Below are electron affinity, surface energy and band gap for 8 films with (100) faces, as obtained from calculations with PBEsol in VASP.

```
crystal        crystal structure    film  electron affinity (eV)  surface energy (J/m²)  band gap (eV)
Zn2GaPN4(100)                I-4   8.9 Å                     5.5                   2.81            0.7
Al5AsP4(100)                 I-4  17.4 Å                     4.7                   1.52            0.5
AlIn2P3(100)               I-4m2   6.1 Å                     4.9                   0.83            0.4
Ga3AsP2(100)                Imm2   7.8 Å                     4.2                   0.80            1.0
MgH2(100)                 rutile   6.7 Å                     2.9                   0.66            3.0
AlInAsP(100)              Pmn2_1   4.1 Å                     3.8                   0.61            1.8
Zn5Se4S(100)               I-4m2   5.9 Å                     3.7                   0.46            1.9
CdSO4(100)                Pmn2_1  13.0 Å                     4.7                   0.39            3.0
```

- Band gap and electron affinity tend to move in opposite directions here. Crystals with a larger band gap mostly show a smaller electron affinity.
- CdSO4(100) and AlInAsP(100) do not follow this tendency. CdSO4(100) has the larger band gap (3.0 eV against 1.8 eV), but its electron affinity is larger (4.7 eV against 3.8 eV).
- The 5 crystals that contain phosphorus have a mean electron affinity of 4.6 eV. For the others the mean is 3.8 eV.
- Zn2GaPN4(100) has the largest electron affinity, at 5.5 eV. MgH2(100) has the smallest, at 2.9 eV.